# Maximum zone-centre phonon frequency without LO shift, density and mean nearest-neighbour distance in crystals that contain magnesium, computed values

Calculated values only: maximum zone-centre phonon frequency without LO shift, density and mean nearest-neighbour distance of 8 crystals that contain magnesium, obtained with VASP at the r2SCAN level.

| crystal | structure | max. phonon at Γ, no LO shift (cm⁻¹) | density (g/cm³) | mean nearest-neighbour distance (Å) |
|---|---|---|---|---|
| MgN2 | I4/mmm | 1533 | 2.97 | 1.55 |
| MgTiGaIr | F-43m | 341 | 9.30 | 2.69 |
| Mg2Ge | Pnma | 302 | 3.38 | 2.70 |
| MgTe | R3m | 272 | 3.74 | 2.80 |
| MgTa | CsCl type | 304 | 9.30 | 2.88 |
| KMgAs | P4/nmm | 302 | 2.87 | 2.96 |
| MgZr | R-3m | 234 | 4.28 | 3.07 |
| BaMgGe | half-Heusler | 167 | 3.92 | 3.18 |

In general, the maximum zone-centre phonon frequency without LO shift falls as the mean nearest-neighbour distance rises, with a few departures. MgTa and Mg2Ge go against this: MgTa has the larger mean nearest-neighbour distance (2.88 Å against 2.70 Å), yet its maximum zone-centre phonon frequency without LO shift is higher, 304 cm⁻¹ against 302 cm⁻¹.